The following table presents the band gaps of 9 crystals of space group P-4m2, as calculated with HSEsol using VASP 6.6.1. Structural relaxation preceded these calculations and was performed with PBE. The mean atomic mass requires no calculation of the crystal, since it is fixed by the chemical formula.

| crystal | band gap (eV) | mean atomic mass (u) |
|---|---|---|
| Sb2AsN | 0.0 | 83.1 |
| In2SbAs | 0.0 | 106.6 |
| GaSbAs2 | 0.0 | 85.3 |
| Hf3TiSe8 | 0.7 | 101.3 |
| GaAlP2 | 2.2 | 39.7 |
| HfTi3O8 | 3.4 | 37.5 |
| TiGeO4 | 3.5 | 30.7 |
| ZrHfSi4Sn2O16 | 4.2 | 36.5 |
| ZrHfO4 | 5.8 | 55.6 |

The 4 crystals that contain oxygen have a mean band gap of 4.2 eV, while the remaining crystals have a mean of 0.6 eV. The table shows a tendency for the mean atomic mass to decrease as the band gap increases, such that crystals with a larger band gap mostly have a lower mean atomic mass. One deviation concerns Hf3TiSe8 and Sb2AsN. The band gap is larger for Hf3TiSe8, at 0.7 eV against 0.0 eV, but the mean atomic mass of Hf3TiSe8, 101.3 u, is higher than that of Sb2AsN, 83.1 u.